For 13 crystals of space group Fm-3m we ran r2SCAN calculations in the unnamed code. The table shows the resulting Debye temperature, density of states near the Fermi level, longitudinal speed of sound and Young's modulus.

```
crystal    elastic Debye temperature (K)  DOS within 0.2 eV of the Fermi level (states/eV per atom)  longitudinal speed of sound (km/s)  Young's modulus (GPa)
Ti6AlSnC2                          522.0                                                       0.68                               7.160                 197.55
Ca6SiGeN2                          454.7                                                       0.77                               6.475                 102.04
MnFePd6                            339.7                                                       0.61                               4.968                 175.52
HfZn3                              244.7                                                       0.26                               3.959                  90.24
Ba2LiRuO6                          401.6                                                       0.58                               5.153                 126.57
K2WCl6                             176.7                                                       1.16                               2.928                  21.61
Ca6AuSiN2                          382.2                                                       0.57                               5.518                  96.76
LiAg7                              246.1                                                       0.28                               3.812                  89.15
Cs2WCl6                            132.7                                                       1.41                               2.275                  16.06
Ca6SiSnN2                          420.7                                                       0.75                               6.088                  97.59
Rb2WCl6                            157.7                                                       1.25                               2.612                  20.09
Ba2ZrTaO6                          488.1                                                       0.20                               6.381                 242.73
Ca6SiBiN2                          413.4                                                       0.49                               5.767                 112.29
```

The highest Debye temperature in the table belongs to Ti6AlSnC2 (522.0 K). The lowest Debye temperature belongs to Cs2WCl6 (132.7 K). If you compare pairs of crystals, the one with the higher Debye temperature mostly also has the higher longitudinal speed of sound.

An example that breaks the pattern: Ba2LiRuO6 (Debye temperature 401.6 K, longitudinal speed of sound 5.153 km/s) and Ca6AuSiN2 (Debye temperature 382.2 K, longitudinal speed of sound 5.518 km/s). Although the Debye temperature of Ba2LiRuO6 is higher, its longitudinal speed of sound is lower. Taking only the 3 crystals that contain chlorine, the mean Debye temperature comes to 155.7 K. The rest of the table gives 391.3 K.